Tabulated defect formation energy and gap between filled and empty levels for point defects in crystals that contain platinum

Collected below are the defect formation energy and gap between filled and empty levels of 15 point defects in crystals that contain platinum, obtained from PBE calculations carried out with CP2K 2026.2.

\begin{tabular}{lrrrr}
\hline
crystal & crystal structure & defect & defect formation energy (eV) & gap between filled and empty levels (eV) \\
\hline
ZrPtSi & Pnma & N interstitial, cell of 25 atoms & 0.523 & 0.00 \\
V6PtSi & Pm-3 & Pt vacancy, cell of 31 atoms & 4.664 & 0.00 \\
CdPtF6 & R-3 & Pt interstitial, cell of 33 atoms & 2.973 & 1.07 \\
PtS & P4\_2/mmc & S-on-Pt antisite, −1\% biaxial strain in the (001) plane, cell of 32 atoms & 2.229 & 0.26 \\
PtSe2 & – & Pt-on-Se antisite, sheet, cell of 36 atoms & 1.460 & 1.38 \\
PdPtS4 & – & Pt vacancy, sheet, cell of 35 atoms & 4.570 & 0.53 \\
Rb2PtBr6 & Fm-3m & Br vacancy, cell of 35 atoms & 1.377 & 0.44 \\
BaPt2S3 & P4\_12\_12 & Ba vacancy, cell of 23 atoms & 5.346 & 0.00 \\
K2PtC2 & P-3m1 & Pt vacancy, cell of 29 atoms & 2.147 & 0.98 \\
TiPtGe & half-Heusler & Ge-on-Pt antisite, cell of 24 atoms & 4.793 & 0.00 \\
KPt2Se3 & R-3m & K vacancy, cell of 23 atoms & 2.719 & 0.00 \\
YPtBi & half-Heusler & Bi vacancy, cell of 23 atoms & 3.127 & 0.00 \\
Ca2Pt3O8 & R-3m & Cu interstitial, cell of 27 atoms & 2.126 & 0.00 \\
HfPtSi & half-Heusler & Pt vacancy, cell of 23 atoms & 3.153 & 0.69 \\
PtSnSeS3 & Ima2 & S-on-Pt antisite, cell of 24 atoms & 2.847 & 0.59 \\
\hline
\end{tabular}

No clear relation between gap between filled and empty levels and defect formation energy emerges from this table. Defect energies in this section are for neutral defects, with atoms exchanged with the pure elements.